Maximum atomic spin moment and change in volume per atom of point defects in crystals that contain titanium

For 8 point defects in crystals that contain titanium, maximum atomic spin moment and change in volume per atom were computed using PBEsol in Quantum ESPRESSO, and the results are collected below.

| crystal | crystal structure | defect | max. spin moment of an atom (μB) | change in volume (%) |
|---|---|---|---|---|
| TiO2 | P6_222 | 16.7% N | 0.6 | 2.34 |
| BaSrTi2O6 | I4mm | 8.33% N | 0.5 | 0.67 |
| Sc2Ti2O7 | C2/m | 16.7% Pb | 0.1 | 2.45 |
| TiSiO4 | F-43m | 6.25% F | 0.4 | 1.83 |
| TiZnO3 | R3c | 25% Al | 0.3 | -1.55 |
| HfTiO4 | P2_12_12 | Ga-doped, cell of 24 atoms | 0.1 | 0.56 |
| SrTiO3 | cubic perovskite | 8.33% N | 0.4 | 1.07 |
| TiAlRu2 | Heusler | Fe-doped, cell of 32 atoms | 1.7 | -0.47 |

Plotted against each other, change in volume per atom and maximum atomic spin moment show no clear pattern for these crystals.